Elastic constant C12, shear modulus and density of crystals that contain titanium

The following table contains calculated values: the elastic constant C12, shear modulus and density of 19 crystals that contain titanium, obtained with PET-OMat-S in UPET.

| crystal | C12 (GPa) | shear modulus (GPa) | density (g/cm³) |
|---|---|---|---|
| TiTaCuRu (P4mm) | 135.3 | 71 | 10.87 |
| Ti2W2CN (I-4m2) | 147.9 | 80 | 10.64 |
| TiCu2AgW (I4mm) | 104.1 | 46 | 10.52 |
| Ti3Ir3Si2Ge (P-62m) | 152.3 | 81 | 10.44 |
| HfTiC (R3m) | 89.0 | 64 | 8.89 |
| HfTi2N3 (I4/mmm) | 198.4 | 147 | 8.38 |
| Ti4Pd7Ge6 (Im-3m) | 115.0 | 39 | 8.38 |
| Ti2TaC2N (I4mm) | 187.3 | 175 | 8.36 |
| HfTiSbP (P6_3mc) | 71.0 | 68 | 8.09 |
| TiCo6Si2Ge4 (P-6m2) | 94.1 | 107 | 7.61 |
| TiGa2Ag (I-4m2) | 103.8 | 20 | 7.31 |
| TiMoN (P3m1) | 106.7 | 103 | 7.10 |
| Ti2TaAlC2 (P6_3/mmc) | 89.2 | 122 | 6.92 |
| Ti2TaAl12Mo (P4/mmm) | 98.6 | 82 | 4.62 |
| TiTaAl10 (P312) | 62.2 | 62 | 4.24 |
| YTi2Si2 (P-3m1) | 71.7 | 29 | 3.83 |
| TiAl (P4/mmm) | 62.3 | 62 | 3.83 |
| Ti2Si3C5 (P3m1) | 96.6 | 90 | 3.44 |
| TiSi2C3 (I-4m2) | 39.6 | 70 | 3.39 |

Of the crystals listed, TiTaCuRu has the highest density, 10.87 g/cm³, and TiSi2C3 the lowest, 3.39 g/cm³. A tendency can be seen in the table: a higher density mostly comes with a higher elastic constant C12. An exception is HfTiC. Its density of 8.89 g/cm³ exceeds the 7.10 g/cm³ of TiMoN, but its elastic constant C12, 89.0 GPa, is lower than that of TiMoN, 106.7 GPa. Ti4Pd7Ge6 (density 8.38 g/cm³, elastic constant C12 115.0 GPa) and Ti2TaC2N (density 8.36 g/cm³, elastic constant C12 187.3 GPa) agree closely in the first property and differ clearly in the second. For the 4 crystals that contain aluminium, the density averages 4.90 g/cm³, against 7.82 g/cm³ for the other crystals.